# Crystals of space group P4/mmm that contain oxygen: calculated effective electron mass and band gap

The table below collects the calculated effective electron mass and band gap of 18 crystals of space group P4/mmm that contain oxygen, obtained with PBEsol in VASP. All structures had first been relaxed with PBE. Unlike the other columns, the mean atomic mass comes from the formula, not from the calculations.

| crystal | mean atomic mass (u) | electron mass (mₑ) | band gap (eV) |
|---|---|---|---|
| Ba2SrHf3O9 | 69.45 | 0.47 | 3.48 |
| Ca2ZrHfO6 | 44.59 | 0.51 | 3.35 |
| LaLuAl2O6 | 46.38 | 0.51 | 3.13 |
| LaYAl2O6 | 37.78 | 0.50 | 3.03 |
| La2ScAlO6 | 44.58 | 0.59 | 2.82 |
| Sr2HfTiO6 | 49.76 | 0.64 | 2.34 |
| HfSnPb2O6 | 80.76 | 0.29 | 2.22 |
| ZrSnPb2O6 | 72.03 | 0.29 | 2.18 |
| SrHfAl2O6 | 41.61 | 0.57 | 2.06 |
| Ca2ZrPbO6 | 47.46 | 0.31 | 1.87 |
| LiZr2BiO6 | 49.44 | 0.44 | 1.74 |
| BaSrTi2O6 | 41.67 | 0.57 | 1.70 |
| NaCa2Nb3O10 | 33.87 | 0.44 | 1.57 |
| CsCa2Nb3O10 | 40.74 | 0.44 | 1.54 |
| ZrSn2PbO6 | 63.18 | 0.25 | 1.33 |
| SrCaSn2O6 | 46.11 | 0.19 | 1.15 |
| SrSn2PbO6 | 62.82 | 0.21 | 0.95 |
| Sr2HfPbO6 | 65.69 | 0.20 | 0.61 |

In general, a larger band gap goes together with a larger effective electron mass, though not in every case. Against this tendency, Ba2SrHf3O9 has a larger band gap than Sr2HfTiO6 (3.48 eV against 2.34 eV) but a smaller effective electron mass (0.47 mₑ against 0.64 mₑ). A further exception is found for HfSnPb2O6 and BaSrTi2O6. HfSnPb2O6 has the larger band gap (2.22 eV against 1.70 eV), yet its effective electron mass of 0.29 mₑ is smaller than the 0.57 mₑ of BaSrTi2O6. Across the table, the effective electron mass is largest for Sr2HfTiO6 (0.64 mₑ) and smallest for SrCaSn2O6 (0.19 mₑ). Averaged over the 6 crystals that contain lead, the effective electron mass comes to 0.26 mₑ, while the others average 0.49 mₑ.